### Computed values: formation energy, band gap and mean nearest-neighbour distance of crystals that contain sodium

Below you will find 9 crystals that contain sodium. Their formation energy, band gap and mean nearest-neighbour distance were calculated with r2SCAN, and VASP was the program used.

```
crystal,structure,formation energy (eV/atom),band gap (eV),mean nearest-neighbour distance (Å)
NaMgAlO3,C2/c,-2.57,3.4,1.88
CsNaSe,half-Heusler,-1.08,2.0,3.41
NaRhO2,R-3m,-1.39,1.7,2.14
NaSbO3,Cmcm,-1.80,1.6,2.05
Na2AgSbBr6,Fm-3m,-1.04,1.0,3.00
Na4Se5S,Cm,-0.78,0.9,2.59
NaCuO2,Cmcm,-1.17,0.7,1.95
Na2ScTlCl6,P4/mmm,-1.70,0.0,2.73
NaAu5,P6/mmm,-0.22,0.0,2.86
```

The highest formation energy belongs to NaAu5, at -0.22 eV/atom. At the other end sits NaMgAlO3, whose formation energy of -2.57 eV/atom is the lowest in the table. As a general pattern, the mean nearest-neighbour distance tends to be larger where the formation energy is higher. Some crystals may not follow it.

Exceptions do occur, such as Na4Se5S compared with CsNaSe. With -0.78 eV/atom against -1.08 eV/atom, Na4Se5S has the higher formation energy, but its mean nearest-neighbour distance (2.59 Å) is smaller than that of CsNaSe (3.41 Å). Likewise, comparing NaCuO2 and Na2ScTlCl6 shows that the tendency does not always hold. The formation energy is higher for NaCuO2 (-1.17 eV/atom) than for Na2ScTlCl6 (-1.70 eV/atom), but the mean nearest-neighbour distance is smaller for NaCuO2 (1.95 Å) than for Na2ScTlCl6 (2.73 Å).